**Results: Fermi velocity and density of states near the Fermi level of crystals of space group P4/mmm that contain gold**

The table below lists the Fermi velocity and density of states near the Fermi level of 8 crystals of space group P4/mmm that contain gold, as calculated with LDA in FLEUR. Prior to these calculations, the structures had been relaxed using PBEsol. The mean atomic mass listed for each crystal is fixed by its formula rather than computed.

```
crystal  mean atomic mass (u)  mean Fermi velocity (×10⁵ m/s)  DOS within 0.2 eV of the Fermi level (states/eV per atom)
AuPd2Sn                132.13                             4.4                                                       0.64
AuBi                   202.97                            11.1                                                       0.42
FeNiAu2                127.12                             2.0                                                       1.46
InAu                   155.89                            11.3                                                       0.36
CuAu                   130.26                            10.7                                                       0.31
BaMnAu2                146.55                             4.6                                                       0.68
AgAu                   152.42                            12.0                                                       0.29
AuSn                   157.84                            12.0                                                       0.43
```

The Fermi velocity hardly distinguishes AuBi from InAu, at 11.1 ×10⁵ m/s and 11.3 ×10⁵ m/s, whereas their mean atomic masses differ markedly, 202.97 u against 155.89 u. A broad positive relation between Fermi velocity and mean atomic mass is observed: a higher Fermi velocity mostly goes with a higher mean atomic mass. A counterexample is AgAu, whose Fermi velocity (12.0 ×10⁵ m/s) is higher than that of AuBi (11.1 ×10⁵ m/s) but whose mean atomic mass (152.42 u) is lower than the value for AuBi (202.97 u).